The table below lists the mean nearest-neighbour distance and surface energy of 13 films that contain magnesium, calculated with SevenNet-l3i5 in SevenNet 0.13.0.

```
crystal           crystal structure    film  mean nearest-neighbour distance (Å)  surface energy (J/m²)
Mg3Ag(0001)                P6_3/mmc   4.9 Å                                2.929                    0.5
Mg2Sn(111)             antifluorite   3.9 Å                                2.876                    0.4
Mg2SnS3(010)                   Immm   5.5 Å                                2.526                    0.1
Mg2SeS(11-20)                  P3m1   8.3 Å                                2.456                    0.5
Mg5ZnO6(100)                   C2/m  12.7 Å                                2.120                    0.9
MgZnO2(001)                I4_1/amd   8.5 Å                                2.119                    0.7
La2MgHfO6(11-20)                R-3   5.7 Å                                2.077                    0.9
MgSnO3(0001)                    R-3  14.1 Å                                2.032                    0.8
La2MgMnO6(11-20)                R-3   5.5 Å                                1.998                    0.9
MgZnF4(100)                 P-42_1m   4.7 Å                                1.961                    0.5
MgZn3O4(010)                     Cm   6.5 Å                                1.930                    1.0
MgTi2O5(001)                   Cmcm  15.2 Å                                1.871                    1.0
MgBe3O4(010)                     Cm   7.1 Å                                1.635                    0.8
```

Mg3Ag(0001) shows the largest mean nearest-neighbour distance, 2.929 Å, whereas MgBe3O4(010) shows the smallest, 1.635 Å. The mean nearest-neighbour distance and the surface energy tend to move in opposite directions: where the mean nearest-neighbour distance is larger, the surface energy is mostly lower. Mg5ZnO6(100) and MgZnF4(100) run against this tendency. Mg5ZnO6(100) has the larger mean nearest-neighbour distance of the two (2.120 Å against 1.961 Å), yet its surface energy is higher (0.9 J/m² against 0.5 J/m²). With values of 1.961 Å and 1.930 Å, MgZnF4(100) and MgZn3O4(010) hardly differ in mean nearest-neighbour distance. Their surface energy, however, is 0.5 J/m² and 1.0 J/m² respectively.